For each of 13 crystals of space group P6_3/mmc that contain germanium, the workflow calculated the maximum zone-centre phonon frequency without LO shift, minimum optical phonon frequency, formation energy and mean nearest-neighbour distance with PET-OMat-S, using UPET. The results are collected in the following table.

| crystal | max. phonon at Γ, no LO shift (cm⁻¹) | min. optical phonon at Γ (cm⁻¹) | formation energy (eV/atom) | mean nearest-neighbour distance (Å) |
|---|---|---|---|---|
| CrNiGe | 293 | 55.33 | −0.12 | 2.46 |
| NiPdGe | 241 | 33.52 | −0.23 | 2.52 |
| Fe3GeC2 | 603 | 21.68 | 0.18 | 2.03 |
| YCrGe3 | 323 | 34.31 | −0.34 | 2.60 |
| GaGeN2 | 795 | 53.87 | 0.36 | 1.88 |
| La2Ge | 149 | 55.18 | −0.58 | 3.20 |
| MnPtGe | 223 | −57.02 | −0.30 | 2.62 |
| Nb2GeC | 598 | 91.46 | −0.57 | 2.35 |
| Be3GeC2 | 806 | −279.48 | 0.48 | 1.98 |
| NiSiGe | 285 | −126.27 | 0.32 | 2.54 |
| CrFeGe | 282 | 25.07 | 0.07 | 2.47 |
| NiPtGe | 240 | 14.48 | −0.25 | 2.54 |
| Ga2GeC | 387 | 10.08 | 0.54 | 2.34 |

Of the crystals in the table, La2Ge has the largest mean nearest-neighbour distance, at 3.20 Å, and GaGeN2 the smallest mean nearest-neighbour distance, at 1.88 Å. Across the table, crystals with a larger mean nearest-neighbour distance mostly have a lower maximum zone-centre phonon frequency without LO shift, although the link is not strict. The tendency does not hold for YCrGe3 and NiPdGe. Here the crystal with the larger mean nearest-neighbour distance is YCrGe3 (2.60 Å against 2.52 Å), but the maximum zone-centre phonon frequency without LO shift of YCrGe3 (323 cm⁻¹) is higher than that of NiPdGe (241 cm⁻¹).

The workflow reports imaginary phonon frequencies as negative numbers, so any negative entry in the table indicates that the structure is unstable in this form.